**Point defects in crystals that contain sulfur: calculated maximum gap near the Fermi level and maximum atomic spin moment**

The values in the table were obtained from PBE+D3(BJ) calculations in VASP 6.6.1 and cover the maximum gap near the Fermi level and maximum atomic spin moment of 12 point defects in crystals that contain sulfur. Structural relaxation had been carried out earlier with PBE, and the relaxed structures were used as given.

```
crystal     crystal structure                                                                                defect  max. gap near the Fermi level (eV)  max. spin moment of an atom (μB)
MgCdS2                   P3m1                                                          Cd vacancy, cell of 35 atoms                                1.90                              0.22
LiGaS2                  I-42d                                                            As-doped, cell of 32 atoms                                1.66                              0.35
GaS                         –                                                   Ga vacancy, sheet, cell of 35 atoms                                1.66                              0.16
Ga2TeS2                I4_1md                                                          Ga vacancy, cell of 29 atoms                                1.34                              0.18
GaIn3Se2S2                 Pm                                                            Cd-doped, cell of 32 atoms                                1.27                              0.13
AlGaCu2S4                 I-4  Cu vacancy (site 1 of 2), +2.25% biaxial strain in the (001) plane, cell of 31 atoms                                1.25                              0.08
Li8SeS3                 Pm-3m                                                   Li-on-Se antisite, cell of 48 atoms                                1.25                              0.04
Li2S                     Immm                   Bi-doped, +3.6% biaxial strain in the (110) plane, cell of 24 atoms                                1.22                              0.31
Cs2Na2TeS                P4mm                                                            As-doped, cell of 24 atoms                                1.20                              0.32
SnS2                        –                                                     As-doped, sheet, cell of 36 atoms                                1.06                              0.20
CdS                  wurtzite                                                            As-doped, cell of 36 atoms                                0.69                              0.23
Mg4Te3S                  P3m1                                                      H interstitial, cell of 33 atoms                                0.61                              0.20
```

No clear connection between the maximum gap near the Fermi level and the maximum atomic spin moment was found in this set.